# Crystals of space group P-4m2 that contain bismuth: lattice parameter a, minimum optical phonon frequency, density and maximum zone-centre phonon frequency without LO shift

Here we consider 8 crystals of space group P-4m2 that contain bismuth and report their lattice parameter a, minimum optical phonon frequency, density and maximum zone-centre phonon frequency without LO shift, which were calculated at the SevenNet-0 level with SevenNet 0.13.0.

| crystal | a (Å) | min. optical phonon at Γ (cm⁻¹) | density (g/cm³) | max. phonon at Γ, no LO shift (cm⁻¹) |
|---|---|---|---|---|
| BiSbO4 | 3.7086 | -200.7 | 8.2 | 553 |
| NbBiO4 | 3.6450 | -164.7 | 7.9 | 598 |
| Ba3Ca3AlBiO2 | 5.2689 | -73.9 | 4.6 | 319 |
| Ba3Ca3InBiO2 | 5.2871 | -45.5 | 5.1 | 320 |
| Th2BiPTe2 | 4.3347 | 30.3 | 9.2 | 187 |
| CuBiTe2 | 4.5420 | 30.4 | 6.4 | 154 |
| AlGaBi2 | 4.5568 | 47.9 | 6.4 | 258 |
| Ga2BiAs | 4.2471 | 58.3 | 6.2 | 192 |

The largest lattice parameter a in the table belongs to Ba3Ca3InBiO2 (5.2871 Å), and the smallest to NbBiO4 (3.6450 Å). In most cases, a crystal with a larger lattice parameter a than another has a lower density. An example of an exception is provided by Th2BiPTe2 and NbBiO4. The lattice parameter a is larger for Th2BiPTe2 (4.3347 Å) than for NbBiO4 (3.6450 Å), but the density is higher for Th2BiPTe2, at 9.2 g/cm³ against 7.9 g/cm³.

Some of the phonon frequencies listed in the table are negative. By the usual convention these are imaginary frequencies, and their presence shows that the structure, as given, is not stable.